We calculated the density and Young's modulus of 13 crystals of space group Pmm2 that contain platinum with PET-OMat-S in UPET 0.3.1. The table reports the results.

| crystal | density (g/cm³) | Young's modulus (GPa) |
|---|---|---|
| Ti2TaPt3Rh6 | 13.9 | 350.53 |
| TaNbPtRu5 | 13.5 | 326.03 |
| Fe2CoPt2Ir3 | 17.2 | 253.59 |
| MnFe2Ni5Pt4 | 13.5 | 241.34 |
| MnFe2Ni8Pt | 9.9 | 236.71 |
| MnCoNi4Pt2 | 12.3 | 227.68 |
| Fe2CoNi3Pt2 | 12.4 | 225.70 |
| Mn2Co3Pt3 | 13.8 | 185.19 |
| Nb2NiPt | 11.7 | 179.86 |
| CoPtSi2 | 9.9 | 178.71 |
| Co2NiPtSi4 | 8.2 | 164.45 |
| Co4NiCu5Pt2 | 11.4 | 163.94 |
| Al6Co2CuPt3 | 9.5 | 152.09 |

The density ranges from 8.2 g/cm³ for Co2NiPtSi4 to 17.2 g/cm³ for Fe2CoPt2Ir3. Where the density is higher, the Young's modulus is usually higher too. One exception is Mn2Co3Pt3. Its density of 13.8 g/cm³ exceeds the 9.9 g/cm³ of MnFe2Ni8Pt, but its Young's modulus (185.19 GPa) is lower than that of MnFe2Ni8Pt (236.71 GPa). Ti2TaPt3Rh6 and Mn2Co3Pt3 match closely in density, at 13.9 g/cm³ and 13.8 g/cm³ respectively. Their Young's moduli, 350.53 GPa and 185.19 GPa, do not.